# Computed values of distance to the site's neighbours and density of states near the Fermi level for point defects in crystals that contain silicon

In the table I have put together the distance to the site's neighbours and density of states near the Fermi level of 10 point defects in crystals that contain silicon. I calculated every value myself in CP2K at the LDA level.

```
crystal   crystal structure                                         defect  mean distance to neighbours (Å)  DOS within 0.4 eV of the Fermi level (states/eV per atom)
Si7Sn3                  R3m                                       14.3% As                             2.41                                                      0.142
Si2GeC                P-4m2                                       12.5% Bi                             2.51                                                      0.155
Si2GeSn                P3m1                      C-doped, cell of 32 atoms                             2.16                                                      0.073
TiVSi4               P2_1/m                                       12.5% Zn                             2.68                                                      0.350
SiGeSn2                 R3m                                         25% In                             2.61                                                      0.182
Si7C                   Amm2                     Al-doped, cell of 32 atoms                             2.33                                                      0.135
SiGe2Pb               P-4m2                     Bi-doped, cell of 32 atoms                             2.78                                                      0.152
NiSi2                  R-3m  25% Sb, −2% biaxial strain in the (111) plane                             2.86                                                      0.343
Ti3NiSi4                 Pm                                       12.5% Ge                             2.59                                                      0.501
SiP2                   Pa-3                     Ge-doped, cell of 24 atoms                             2.46                                                      0.146
```

In general I found that a higher density of states near the Fermi level goes together with a larger distance to the site's neighbours, but not in every case. An example that breaks the pattern is Ti3NiSi4 with 12.5% Ge compared with Bi-doped SiGe2Pb. Its density of states near the Fermi level (0.501 states/eV per atom) is higher than that of Bi-doped SiGe2Pb (0.152 states/eV per atom), and still its distance to the site's neighbours (2.59 Å) is smaller than the 2.78 Å of Bi-doped SiGe2Pb. The mean distance to the site's neighbours is 2.39 Å among the 3 crystals that contain tin and 2.60 Å among those that do not.